Calculated values of formation energy and density of states near the Fermi level are given below for 14 crystals that contain tungsten. All calculations were performed with PBEsol in CP2K.

| crystal | structure | formation energy (eV/atom) | DOS within 0.2 eV of the Fermi level (states/eV per atom) |
|---|---|---|---|
| Ta3W4 | I4mm | 0.30 | 0.749 |
| TiTaWC3 | I4mm | −0.61 | 0.300 |
| Sr2WO4 | I4/mmm | −2.60 | 0.326 |
| WMoGe | I-4m2 | 0.76 | 0.728 |
| Hf4WC5 | R-3m | −0.89 | 0.196 |
| Ta6W | Fmmm | −0.01 | 1.154 |
| V2WCN2 | Pm | −0.74 | 0.291 |
| W4Mo3 | I4mm | 0.38 | 0.767 |
| CoW2Si3Ge3 | I4mm | −0.07 | 0.251 |
| WMo | Cmmm | 0.00 | 0.536 |
| GaW3N | Pm-3m | 0.00 | 0.471 |
| Ta3WC2 | P3m1 | −0.57 | 0.294 |
| WMo7 | P2/m | 0.00 | 0.612 |
| NbW2Mo2 | Fmmm | −0.03 | 0.486 |

The density of states near the Fermi level is highest for Ta6W and lowest for Hf4WC5, with values of 1.154 states/eV per atom and 0.196 states/eV per atom respectively. Where the formation energy is higher, the density of states near the Fermi level is usually higher too. One exception is given by CoW2Si3Ge3 and Sr2WO4, with values of formation energy of −0.07 eV/atom and −2.60 eV/atom and values of density of states near the Fermi level of 0.251 states/eV per atom and 0.326 states/eV per atom. Here the crystal with the higher formation energy, CoW2Si3Ge3, has the lower density of states near the Fermi level. Among the listed crystals, 4 contain carbon. Their mean density of states near the Fermi level is 0.270 states/eV per atom, compared with 0.608 states/eV per atom for the rest.

Whether all of these crystals can be made is not shown by calculations of this kind, and some exist only on paper.